## Table of transverse speed of sound, formation energy and volume per atom for crystals of space group Pm-3m

For 9 crystals of space group Pm-3m, the transverse speed of sound, formation energy and volume per atom were calculated with MACE-MPA-0 using MACE 0.3.16, and the results are given below.

\begin{tabular}{lrrr}
\hline
crystal & transverse speed of sound (km/s) & formation energy (eV/atom) & volume per atom (Å³) \\
\hline
AlNi3C & 3.2 & -0.20 & 10.690 \\
Mn3AlC & 4.0 & -0.26 & 11.294 \\
Pb4Se3S & 1.7 & -0.56 & 29.544 \\
Ti4O & 3.2 & -1.12 & 13.845 \\
Sc3AlN4 & 6.2 & -1.67 & 10.879 \\
Zr3HfN4 & 3.8 & -1.76 & 12.090 \\
Ba4Se3S & 2.3 & -2.05 & 36.292 \\
Ba3EuO4 & 2.5 & -2.61 & 20.771 \\
CeZr3O8 & 3.7 & -3.48 & 11.958 \\
\hline
\end{tabular}

In this table, the transverse speed of sound tends to fall as the volume per atom rises. Zr3HfN4 has a larger volume per atom than AlNi3C (12.090 Å³ against 10.690 Å³), yet its transverse speed of sound is higher: 3.8 km/s against 3.2 km/s. Almost the same volume per atom (10.690 Å³ for AlNi3C, 10.879 Å³ for Sc3AlN4) goes with a clearly different transverse speed of sound (3.2 km/s against 6.2 km/s). The highest transverse speed of sound in the table belongs to Sc3AlN4 (6.2 km/s), the lowest to Pb4Se3S (1.7 km/s). The mean transverse speed of sound is 4.5 km/s among the 3 crystals that contain aluminium and 2.9 km/s among the others.